Mean nearest-neighbour distance and density of states at the Fermi level for a set of crystals of space group R3m

The table lists the mean nearest-neighbour distance and density of states at the Fermi level of 6 crystals of space group R3m. All values were calculated with PBE+D3(BJ) in the unnamed plane-wave code.

```
crystal,mean nearest-neighbour distance (Å),DOS at the Fermi level (states/eV per atom)
GaAsTeSe2,2.67,0.07
GaBiTeSe2,2.79,0.08
GaSbTeSe2,2.76,0.14
GaTlTeS,2.60,0.23
AlGaTeSe2,2.60,0.27
SnTeS,2.82,0.62
```

The density of states at the Fermi level is highest for SnTeS, at 0.62 states/eV per atom, and lowest for GaAsTeSe2, at 0.07 states/eV per atom. Here, knowing the mean nearest-neighbour distance says little about the density of states at the Fermi level. Along GaAsTeSe2 0.07 states/eV per atom, GaSbTeSe2 0.14 states/eV per atom, GaBiTeSe2 0.08 states/eV per atom, the density of states at the Fermi level changes direction. The series differs in one element, which moves down its group.